Below are 11 sheets that contain vanadium. For each, the table gives density of states near the Fermi level and maximum atomic spin moment, calculated with LDA in GPAW 26.7.0. The geometry was not relaxed here. That step used PBE+D3(BJ) beforehand.

| crystal | form | DOS within 0.2 eV of the Fermi level (states/eV per atom) | max. spin moment of an atom (μB) |
|---|---|---|---|
| VCl3 | 2 layers | 1.00 | 1.779 |
| VAsBr | turned 180°, As over a hollow | 1.00 | 0.462 |
| NbVSnS6 | single layer | 0.54 | 0.407 |
| TiVTe2Se2 | single layer | 0.66 | 0.956 |
| HfVS4 | 4 layers | 0.59 | 0.663 |
| VPtSe3S | single layer | 0.56 | 0.814 |
| VS2 | parallel, S over a hollow | 0.94 | 0.137 |
| VSe2 | 2 layers | 0.77 | 0.000 |
| VSnSe4 | single layer | 0.45 | 0.036 |
| VRhGe2Te6 | single layer | 0.58 | 1.822 |
| VTe2 | 3 layers | 0.86 | 0.056 |

Group the crystals by whether they contain selenium. There are 4 that do, with a mean density of states near the Fermi level of 0.61 states/eV per atom. The others have a mean of 0.79 states/eV per atom. Compare maximum atomic spin moment with density of states near the Fermi level. No clear pattern emerges in this table.